Listed below are the longitudinal speed of sound and volume per atom of 13 crystals of space group C2, as obtained from calculations at the PBEsol level with VASP.

\begin{tabular}{lrr}
\hline
crystal & longitudinal speed of sound (km/s) & volume per atom (Å³) \\
\hline
Li4ZrTiO6 & 7.58 & 9.239 \\
Si2CO6 & 7.44 & 10.367 \\
Ta3NbN4 & 7.26 & 10.654 \\
MgZn3Si4O12 & 6.47 & 11.040 \\
LuScSi2O7 & 7.12 & 11.876 \\
SiGe2SnO8 & 3.23 & 15.288 \\
Si3SnO8 & 3.70 & 15.634 \\
Ta4As3P & 5.32 & 16.669 \\
Al2Cu2TeS3 & 5.40 & 19.995 \\
Al2Au2SeS3 & 3.51 & 20.840 \\
Ga4Ag2As2SeS3 & 4.46 & 22.125 \\
Cd2Si2SbAs3 & 4.44 & 25.191 \\
Zn2Cd2Te3Se & 3.57 & 29.368 \\
\hline
\end{tabular}

The data suggest an inverse tendency: where the volume per atom is larger, the longitudinal speed of sound is usually lower. An exception is Ga4Ag2As2SeS3. Its volume per atom (22.125 Å³) is larger than that of SiGe2SnO8 (15.288 Å³), yet its longitudinal speed of sound, 4.46 km/s, is higher than the 3.23 km/s of SiGe2SnO8. Among the crystals in the table, Zn2Cd2Te3Se has the largest volume per atom, at 29.368 Å³, and Li4ZrTiO6 has the smallest volume per atom, at 9.239 Å³. The mean volume per atom is 24.111 Å³ for the 3 entries that contain selenium and 14.595 Å³ for all other entries.